Below are 11 crystals that contain germanium. Their minimum direct gaps come from HSE06 calculations carried out in VASP. Before these calculations, the crystal structures had been relaxed with rVV10. The formula alone fixes the mean atomic mass, so this column is not a calculated result.

\begin{tabular}{lrrr}
\hline
crystal & structure & mean atomic mass (u) & minimum direct gap (eV) \\
\hline
GeSb2Te2Se2 & R3m & 104.2 & 0.49 \\
Ge2Sb2Te5 & P-3m1 & 114.1 & 0.65 \\
GeSnBi4Te8 & C2/m & 146.3 & 0.77 \\
Sc2GeSb2Te7 & P3m1 & 108.3 & 0.77 \\
GeBi2Te4 & R-3m & 143.0 & 0.89 \\
Ge4Sn4Te9S3 & P1 & 100.5 & 0.98 \\
InGeBiTe4 & R3m & 129.5 & 1.07 \\
GeSnSe2 & Pmn2\_1 & 87.3 & 1.32 \\
GeSe & Pnma & 75.8 & 1.48 \\
Ga2Ge2O5 & P-3m1 & 40.5 & 1.70 \\
GeS & Pnma & 52.3 & 2.02 \\
\hline
\end{tabular}

The mean atomic mass and the minimum direct gap tend to move in opposite directions: a higher mean atomic mass usually means a smaller minimum direct gap. For GeBi2Te4 and GeSb2Te2Se2, the mean atomic mass is 143.0 u and 104.2 u, and the minimum direct gap is 0.89 eV and 0.49 eV. Here the crystal with the higher mean atomic mass has the larger minimum direct gap, against the tendency. Of all entries, GeS has the largest minimum direct gap (2.02 eV) and GeSb2Te2Se2 has the smallest (0.49 eV). A mean minimum direct gap of 0.80 eV holds for the 7 crystals that contain tellurium, against 1.63 eV for the rest.

Calculations of this kind do not show whether all of these crystals can be made. Some of them exist only on paper.